The mean nearest-neighbour distance, density and formation energy of crystals of space group Pmn2_1 that contain phosphorus from calculation

Collected below are the mean nearest-neighbour distance, density and formation energy of 11 crystals of space group Pmn2_1 that contain phosphorus, obtained from PBE calculations carried out with VASP. Only the mean atomic mass is independent of the calculations. It is obtained from the formula of each crystal.

| crystal | mean nearest-neighbour distance (Å) | density (g/cm³) | mean atomic mass (u) | formation energy (eV/atom) |
|---|---|---|---|---|
| OsBiP | 2.47 | 12.11 | 143 | -0.010 |
| Co2ReMoP2 | 2.24 | 10.62 | 77 | -0.496 |
| NbCo2ReP2 | 2.27 | 10.30 | 76 | -0.634 |
| MnCo2WP2 | 2.29 | 9.81 | 70 | -0.532 |
| TaNbAsP | 2.56 | 9.39 | 95 | -0.793 |
| CrFeBP | 2.14 | 6.35 | 37 | -0.219 |
| Ni2PI | 2.31 | 6.13 | 69 | -0.151 |
| AlInAsP | 2.45 | 4.13 | 62 | -0.380 |
| Cu3PS4 | 2.17 | 4.12 | 44 | -0.279 |
| Al2SbP | 2.46 | 3.42 | 52 | -0.348 |
| Al2PCl | 2.26 | 1.83 | 30 | -0.613 |

Across these crystals, mean atomic mass and formation energy appear to vary independently of one another. Of the crystals listed, 3 contain cobalt. Their mean formation energy is -0.554 eV/atom, against -0.349 eV/atom for the remainder.